Calculated density and volume per atom of crystals that contain aluminium

For 7 crystals that contain aluminium, the table gives the density and volume per atom as B3PW91 calculations in VASP 6.6.1 yield them. The calculations play no part in the mean atomic mass, which the formula already gives.

\begin{tabular}{lrrrr}
\hline
crystal & structure & density (g/cm³) & mean atomic mass (u) & volume per atom (Å³) \\
\hline
AlO & I4/mmm & 2.795 & 21 & 12.77 \\
Al3InO4 & Amm2 & 3.843 & 32 & 14.03 \\
AlInO2 & I4mm & 4.791 & 43 & 15.06 \\
AlIn3O4 & Amm2 & 5.367 & 54 & 16.84 \\
AlCd2CuSe4 & I-4 & 5.160 & 79 & 25.39 \\
AlCdCuHgSe4 & I-4 & 5.867 & 90 & 25.45 \\
AlCuHg2Se4 & I-4 & 6.552 & 101 & 25.59 \\
\hline
\end{tabular}

Without a single exception, the sequence by volume per atom repeats the sequence by mean atomic mass. The volume per atom ranges from 12.77 Å³ for AlO to 25.59 Å³ for AlCuHg2Se4. Whether all of these crystals can be made is a question that calculations of this kind do not answer, and some of them exist only on paper.